A comparison of elastic constant C44, shear modulus and density across crystals of space group I-4

Listed below are the elastic constant C44, shear modulus and density of 15 crystals of space group I-4, each of them calculated at the MACE-MPA-0 level with MACE.

```
crystal     C44 (GPa)  shear modulus (GPa)  density (g/cm³)
Li2CdSiSe4      19.49                14.46            3.898
TiSi5N8        136.76               100.47            3.460
CaCu2SnSe4      12.76                 9.66            4.705
Ta5Nb5Si6      134.94               133.71            9.989
AlIn4SbP4       39.57                28.99            4.553
AlNO4           31.88                32.04            2.562
Cd4SiGeO8       34.22                15.53            5.467
AgPbBO4         16.85                13.91            6.339
HfSi2SnO8       57.82                82.88            6.662
Ga4InP5         48.17                40.56            4.139
HfNbGe2O8       73.31                88.81            7.234
MgHgPb2As4      11.59                 9.18            6.403
ZrWS4            2.90                 3.83            4.189
Ga5SbP4         51.58                42.26            4.405
ZrHfSiGeS8      24.10                32.46            4.562
```

Of all the crystals listed, TiSi5N8 shows the highest elastic constant C44 (136.76 GPa), while the lowest elastic constant C44 belongs to ZrWS4 (2.90 GPa). The shear modulus and the elastic constant C44 broadly move together in this set, so that crystals with a higher shear modulus mostly show a higher elastic constant C44 as well. ZrHfSiGeS8 runs against this tendency: its shear modulus of 32.46 GPa is higher than that of AlIn4SbP4 (28.99 GPa), yet its elastic constant C44, 24.10 GPa, is lower than the 39.57 GPa found for AlIn4SbP4. The mean elastic constant C44 is 67.89 GPa among the 6 crystals that contain silicon and 32.07 GPa among those that do not. Whether all of these crystals can be prepared is not something these calculations reveal, and several of them exist so far only on paper.